The table holds 13 films that contain indium. It lists their mean nearest-neighbour distance and work function. GPAW was used to compute these with PBEsol.

```
crystal,crystal structure,film,mean nearest-neighbour distance (Å),work function (eV)
Sc3In3Au2Pd4(110),–,"7 Å, Pd at the surface",2.77,4.05
InAu(110),P4/mmm,15.6 Å,2.92,4.35
In2GePbTe4(110),–,"13 Å, Ge at the surface",2.94,4.55
YIn3(111),–,"10 Å, In at the surface",3.16,4.06
In3Pd2(11-20),P-3m1,4.5 Å,2.76,4.46
In4CuAu(100),I422,6.8 Å,2.72,4.18
In2TlSn3(010),–,"10 Å, Tl at the surface",3.15,3.85
In3Cu2Au(110),–,"8 Å, Cu at the surface",2.83,4.33
In2SnPbTe4(110),–,"13 Å, Sn at the surface",3.03,4.45
Ga2InTl3C3(10-10),P-62m,21.4 Å,2.36,3.78
In2Au(110),antifluorite,9.2 Å,2.82,4.36
Al2In3(001),–,"11 Å, Al at the surface",3.13,4.34
AlIn4(001),–,"13 Å, Al at the surface",2.92,4.04
```

In this table, the work function and the mean nearest-neighbour distance show no clear relation. The work function ranges from 3.78 eV to 4.55 eV. The low end is Ga2InTl3C3(10-10). The high end is In2GePbTe4(110).